This entry holds the volume per atom and Fermi velocity of 9 crystals of two elements, as calculated with GFN1-xTB in tblite.

| crystal | structure | volume per atom (Å³) | mean Fermi velocity (×10⁵ m/s) |
|---|---|---|---|
| BP | WC type | 11.0 | 10.3 |
| GeC | WC type | 11.3 | 6.7 |
| GeC | rock salt | 10.6 | 5.4 |
| BN | WC type | 6.1 | 4.9 |
| WS2 | CdI2 type | 16.3 | 4.4 |
| CuBr2 | P4/mmm | 29.0 | 4.1 |
| WSe3 | ReO3 type | 29.5 | 3.0 |
| TiS | WC type | 15.7 | 0.6 |
| TiSe | WC type | 18.0 | 0.5 |

On the whole, the volume per atom falls as the Fermi velocity rises: where the Fermi velocity is higher, the volume per atom is mostly smaller. For BP and BN the order is different: BP has the higher Fermi velocity (10.3 ×10⁵ m/s versus 4.9 ×10⁵ m/s), while its volume per atom (11.0 Å³) is larger than that of BN (6.1 Å³). CuBr2 likewise does not follow the pattern when set beside TiS. With 4.1 ×10⁵ m/s against 0.6 ×10⁵ m/s, its Fermi velocity is higher, while its volume per atom is larger: 29.0 Å³ for CuBr2 and 15.7 Å³ for TiS. The Fermi velocity is highest for BP, with 10.3 ×10⁵ m/s, and lowest for TiSe, with 0.5 ×10⁵ m/s.